Results for crystals of two elements: transverse speed of sound and density of states near the Fermi level

Calculations with PBEsol in Quantum ESPRESSO were made for 6 crystals of two elements, and the transverse speed of sound and density of states near the Fermi level obtained from them are listed below.

<table>
<tr><th>crystal</th><th>structure</th><th>transverse speed of sound (km/s)</th><th>DOS within 0.2 eV of the Fermi level (states/eV per atom)</th></tr>
<tr><td>TaN</td><td>WC type</td><td>4.1</td><td>0.035</td></tr>
<tr><td>TaC</td><td>rock salt</td><td>4.0</td><td>0.311</td></tr>
<tr><td>NbAs</td><td>WC type</td><td>3.6</td><td>0.197</td></tr>
<tr><td>LiSc</td><td>CsCl type</td><td>3.1</td><td>1.447</td></tr>
<tr><td>TaCd3</td><td>Cu3Au type</td><td>2.2</td><td>0.350</td></tr>
<tr><td>NiHg3</td><td>Cu3Au type</td><td>1.0</td><td>0.480</td></tr>
</table>

The transverse speed of sound and the density of states near the Fermi level largely ran against each other: a higher transverse speed of sound usually came with a lower density of states near the Fermi level. This did not hold for TaC and NbAs. The transverse speed of sound of TaC was higher (4.0 km/s against 3.6 km/s), while its density of states near the Fermi level was higher (0.311 states/eV per atom against 0.197 states/eV per atom).